## Computed density and bulk modulus of crystals of two elements

We calculate the density and bulk modulus of 17 crystals of two elements with HSE06 in the unnamed plane-wave code and collect the values in the table below.

| crystal | density (g/cm³) | bulk modulus (GPa) |
|---|---|---|
| BaS (rock salt) | 4.3 | 44.1 |
| CdS (zinc blende) | 4.7 | 59.5 |
| MgS (zinc blende) | 2.1 | 59.5 |
| ThBi (NiAs type) | 10.6 | 72.2 |
| HgS (rock salt) | 9.2 | 78.9 |
| ThBi (CsCl type) | 12.1 | 80.6 |
| CeS (rock salt) | 6.6 | 99.2 |
| RhSn2 (fluorite) | 9.0 | 117.8 |
| PtAs (NiAs type) | 12.8 | 153.0 |
| Cu2C (antifluorite) | 7.6 | 180.3 |
| TaP (rock salt) | 11.1 | 203.5 |
| CeO2 (fluorite) | 7.3 | 208.6 |
| NbMo (CsCl type) | 9.5 | 234.7 |
| SnO2 (fluorite) | 7.8 | 238.9 |
| HfN (rock salt) | 13.8 | 287.0 |
| WMo (CsCl type) | 14.9 | 310.5 |
| TaN (rock salt) | 15.4 | 367.5 |

A higher bulk modulus tends to go with a higher density. CeO2 and ThBi (NiAs type) go against this tendency: CeO2 has the higher bulk modulus (208.6 GPa against 72.2 GPa), yet its density is lower (7.3 g/cm³ against 10.6 g/cm³). Likewise, SnO2 shows a higher bulk modulus than ThBi (CsCl type) (238.9 GPa versus 80.6 GPa) and still has a density (7.8 g/cm³) that is lower than that of ThBi (CsCl type) (12.1 g/cm³). The bulk modulus ranges from 44.1 GPa for BaS to 367.5 GPa for TaN.